**The ionisation energy, band gap and electron affinity of films with (001) faces**

The following table gathers the ionisation energy, band gap and electron affinity of 15 films with (001) faces. All values come from calculations with PBEsol, carried out in GPAW 26.7.0.

| crystal | crystal structure | film | ionisation energy (eV) | band gap (eV) | electron affinity (eV) |
|---|---|---|---|---|---|
| LiCl(001) | rock salt | 5.1 Å | 7.13 | 5.82 | 1.3 |
| PbF2(001) | P2_12_12_1 | 4.0 Å | 6.58 | 4.95 | 1.6 |
| TiO2(001) | – | 12 Å, O at the surface | 6.20 | 1.39 | 4.8 |
| Si5Se2O8(001) | – | 9 Å, Se at the surface | 6.17 | 2.54 | 3.6 |
| PbSO3(001) | Pnma | 10.2 Å | 6.05 | 3.41 | 2.6 |
| RbF(001) | rock salt | 16.8 Å | 5.75 | 5.04 | 0.7 |
| MgSe(001) | rock salt | 5.4 Å | 5.61 | 2.42 | 3.2 |
| Si(001) | diamond | 4.1 Å, H-capped | 5.58 | 2.07 | 3.5 |
| MgHf2O5(001) | Cmcm | 5.2 Å | 5.48 | 3.29 | 2.2 |
| CsReN2F2(001) | C2/c | 12.2 Å | 5.11 | 1.60 | 3.5 |
| Sn(001) | diamond | 11.4 Å, H-capped | 4.75 | 0.52 | 4.2 |
| CsSbO2(001) | C2/c | 7.1 Å | 4.38 | 2.45 | 1.9 |
| Rb2CaH4(001) | I4/mmm | 21.9 Å | 4.03 | 2.99 | 1.0 |
| C(001) | Ia-3 | 4.5 Å, H-capped | 3.90 | 2.79 | 1.1 |
| Ba2SnO4(001) | I4/mmm | 13.3 Å | 3.80 | 2.51 | 1.3 |

On the whole, crystals with a larger electron affinity tend to have a smaller band gap, although the trend is not without exceptions. The tendency does not hold for PbSO3(001) and Ba2SnO4(001). With a larger electron affinity (2.6 eV against 1.3 eV), PbSO3(001) still has a larger band gap (3.41 eV against 2.51 eV). The electron affinity ranges from 0.7 eV for RbF(001) up to 4.8 eV for TiO2(001).